**Table of formation energy and density of states near the Fermi level for crystals that contain arsenic**

For 10 crystals that contain arsenic, the table gives the formation energy and density of states near the Fermi level as calculated with PBEsol in SIESTA 5.4.2. Unlike the other columns, the mean atomic mass is not a calculated result but follows from the formula.

| crystal | structure | mean atomic mass (u) | formation energy (eV/atom) | DOS within 0.2 eV of the Fermi level (states/eV per atom) |
|---|---|---|---|---|
| AlFeAs2O6 | C2/m | 32.87 | -1.35 | 0.3 |
| AlB4As5 | R3m | 44.48 | 0.02 | 0.1 |
| Ca3NbAs2C | P-6m2 | 53.57 | -0.40 | 0.6 |
| CaFe2As2 | I4/mmm | 60.32 | -0.52 | 0.5 |
| VCrAs2 | Pmc2_1 | 63.20 | -0.31 | 0.8 |
| RbFe2As2 | I4/mmm | 69.40 | -0.24 | 0.8 |
| BaCu4As2 | R-3m | 77.34 | -0.35 | 0.3 |
| Ga2SbAs | R3m | 84.03 | -0.19 | 0.0 |
| BaNi2BiAs | I4mm | 107.72 | -0.45 | 0.7 |
| TaAs | WC type | 127.94 | -0.55 | 0.1 |

In this table, the formation energy and the density of states near the Fermi level show no clear relation. The formation energy is highest for AlB4As5 and lowest for AlFeAs2O6: 0.02 eV/atom against -1.35 eV/atom.